# Results on band gaps for crystals of space group C2/m

This report covers 8 crystals of space group C2/m. Their band gaps were obtained from LAK calculations carried out in VASP and are given in the following table. All calculations start from structures that had previously been relaxed with PBEsol. The mean atomic mass is given by the composition and is therefore independent of the calculations reported here.

| crystal | mean atomic mass (u) | band gap (eV) |
|---|---|---|
| Au3SnBi2 | 187.9 | 0.000 |
| Ta3VC4 | 80.2 | 0.000 |
| FeNi3 | 58.0 | 0.000 |
| HfNb3O8 | 48.8 | 0.000 |
| BaNa2SnO4 | 45.8 | 2.132 |
| BaSnP2O8 | 37.2 | 4.876 |
| Mg3HgF8 | 35.5 | 4.039 |
| Mg4ZrSiO8 | 24.6 | 3.897 |

Crystals with a higher mean atomic mass tend to have a smaller band gap, although the relation is not strict. One departure from the trend concerns BaSnP2O8 and Mg4ZrSiO8. With a mean atomic mass of 37.2 u, BaSnP2O8 lies above Mg4ZrSiO8 at 24.6 u, but its band gap, 4.876 eV, is larger than that of Mg4ZrSiO8, 3.897 eV.